### Crystals of space group P-62m, Young's modulus, elastic constant C13 and volume per atom

Here you find 9 crystals of space group P-62m, each with its Young's modulus, elastic constant C13 and volume per atom. These numbers come from PBEsol calculations run in Quantum ESPRESSO.

| crystal | Young's modulus (GPa) | C13 (GPa) | volume per atom (Å³) |
|---|---|---|---|
| TiPdSi | 228.0 | 142.3 | 14.5 |
| TiNiSi | 266.7 | 135.0 | 12.8 |
| Al2Ir | 210.0 | 99.1 | 14.4 |
| Sc3Al3Ga2Ir | 184.8 | 75.8 | 17.2 |
| Sc3Al3Ga2Pt | 192.0 | 72.4 | 17.3 |
| Sc3Al3Ga2Ni | 190.1 | 66.3 | 16.7 |
| CaLiP | 102.6 | 28.6 | 18.8 |
| Ba2SrCl6 | 46.6 | 27.4 | 26.8 |
| NaCaP | 80.1 | 22.6 | 22.2 |

Crystals with a higher elastic constant C13 mostly have a higher Young's modulus as well. TiPdSi and TiNiSi go against this tendency. With an elastic constant C13 of 142.3 GPa, TiPdSi is above TiNiSi (135.0 GPa), while the Young's modulus of TiPdSi, 228.0 GPa, is lower than that of TiNiSi, 266.7 GPa. TiPdSi has the highest elastic constant C13 of all entries (142.3 GPa), while NaCaP has the lowest (22.6 GPa).